We report the surface energy relative to the bulk and H2 and band gap of 8 films that contain germanium. All values were computed with PBE in the unnamed plane-wave code.

| crystal | crystal structure | film | surface energy against bulk and H2 (J/m²) | band gap (eV) |
|---|---|---|---|---|
| GeSn3(11-20) | P3m1 | 4.5 Å, H-capped | 0.389 | 2.15 |
| SiGeSn(010) | Cm | 4.2 Å, H-capped | 0.263 | 1.84 |
| SiGe(10-10) | R-3m | 5.7 Å, H-capped | 0.323 | 1.60 |
| Si3Ge(11-20) | P3m1 | 11.7 Å, H-capped | 0.177 | 1.15 |
| SiGe4Sn(11-20) | P3m1 | 6.2 Å, H-capped | 0.248 | 1.15 |
| GeSn(110) | zinc blende | 6.6 Å, H-capped | 0.406 | 0.84 |
| SiGe6(001) | C2/m | 9.2 Å, H-capped | 0.271 | 0.74 |
| Ge4Sn(100) | C2/m | 12.1 Å, H-capped | 0.389 | 0.37 |

- Among these crystals, the surface energy relative to the bulk and H2 is highest for GeSn(110) (0.406 J/m²). It is lowest for Si3Ge(11-20) (0.177 J/m²).
- In this set, the surface energy relative to the bulk and H2 does not follow the band gap in any clear way.
- The mean surface energy relative to the bulk and H2 is 0.256 J/m² over the 5 crystals that contain silicon. It is 0.395 J/m² over the remaining crystals.